Progress table: bulk modulus, longitudinal speed of sound, transverse speed of sound and Poisson's ratio of crystals that contain scandium

The table below lists the bulk modulus, longitudinal speed of sound, transverse speed of sound and Poisson's ratio I have calculated so far for 19 crystals that contain scandium, using PET-OMAD-S+D3(BJ) in UPET 0.3.1.

```
crystal            bulk modulus (GPa)  longitudinal speed of sound (km/s)  transverse speed of sound (km/s)  Poisson's ratio
YSc4N5 (Immm)                     202                               9.228                               5.7             0.19
Sc2AlInN4 (P3m1)                  148                               6.707                               3.0             0.37
Y2ScAlN4 (Cm)                     180                               7.994                               4.7             0.23
Y2ScGaN4 (P2/m)                   179                               7.263                               4.1             0.26
YSc6N7 (R-3m)                     199                               9.375                               5.9             0.17
YScAl2N4 (R-3m)                   217                               9.054                               5.4             0.23
ScN (rock salt)                   205                               9.852                               6.2             0.17
ScAl4GaN6 (Cm)                    189                               8.883                               4.8             0.30
ScAl4InN6 (Cm)                    179                               8.259                               4.4             0.30
YSc2Al2N5 (Cm)                    203                               9.047                               5.4             0.22
Sc3Ga2N5 (C2/m)                   219                               8.532                               5.0             0.24
ScGa2In3As6 (Cm)                   60                               4.003                               1.9             0.36
YSc4InN6 (Cm)                     194                               8.218                               5.0             0.21
Y2ScAlN4 (P2/m)                   188                               8.022                               4.7             0.24
ScIn2N3 (Cmc2_1)                  144                               5.812                               2.7             0.37
Sc2GaIn2N5 (R3m)                  203                               7.029                               3.9             0.29
Y3Sc2InN6 (P-3m1)                 184                               7.496                               4.4             0.23
YSc2InN4 (P4mm)                   192                               7.769                               4.6             0.23
YSc2GaN4 (Cmmm)                   201                               8.042                               4.7             0.25
```

- The longitudinal speed of sound ranges from 4.003 km/s for ScGa2In3As6 to 9.852 km/s for ScN.
- Broadly, a crystal with a higher transverse speed of sound also has a higher longitudinal speed of sound in these results.
- The trend fails for Y2ScAlN4 (Cm) and ScAl4InN6. Y2ScAlN4 (Cm) leads in transverse speed of sound, 4.7 km/s to 4.4 km/s, and yet its longitudinal speed of sound of 7.994 km/s is lower than the 8.259 km/s of ScAl4InN6.
- Averaged over the 8 crystals that contain indium, the longitudinal speed of sound is 6.912 km/s. For the rest it is 8.663 km/s.